**Point defects in crystals that contain sulfur: maximum gap near the Fermi level and distance to the site's neighbours**

This table holds calculated values of the maximum gap near the Fermi level and distance to the site's neighbours for 10 point defects in crystals that contain sulfur. All calculations used LDA and were run in GPAW.

| crystal | crystal structure | defect | max. gap near the Fermi level (eV) | mean distance to neighbours (Å) |
|---|---|---|---|---|
| ZrHfSeS3 | – | 5.56% P, sheet | 0.55 | 2.509 |
| ZnCd3S4 | P-43m | 25% In | 0.99 | 2.502 |
| WMoS4 | P-6m2 | 25% Sc, −0.5% biaxial strain in the (0001) plane | 0.46 | 2.441 |
| In2S3 | R-3c | 25% Cd | 0.82 | 2.618 |
| WS2 | R3m | 12.5% Sb | 0.65 | 2.720 |
| PtS | P4_2/mmc | 25% P | 0.64 | 2.278 |
| Ga6SeS5 | – | Cd-doped, sheet, cell of 36 atoms | 1.77 | 2.483 |
| SnSeS | – | 8.33% F, sheet | 0.75 | 2.384 |
| ZnIn2S4 | spinel | 12.5% Mg | 1.42 | 2.532 |
| Zn2SeS | P3m1 | 12.5% P | 1.50 | 2.270 |

In this table, the distance to the site's neighbours and the maximum gap near the Fermi level show no clear relation. With 2.278 Å and 2.270 Å, PtS with 25% P and Zn2SeS with 12.5% P are nearly equal in distance to the site's neighbours, yet the maximum gap near the Fermi level is 0.64 eV for PtS with 25% P and 1.50 eV for Zn2SeS with 12.5% P. The largest distance to the site's neighbours belongs to WS2 with 12.5% Sb, at 2.720 Å. The smallest belongs to Zn2SeS with 12.5% P, at 2.270 Å.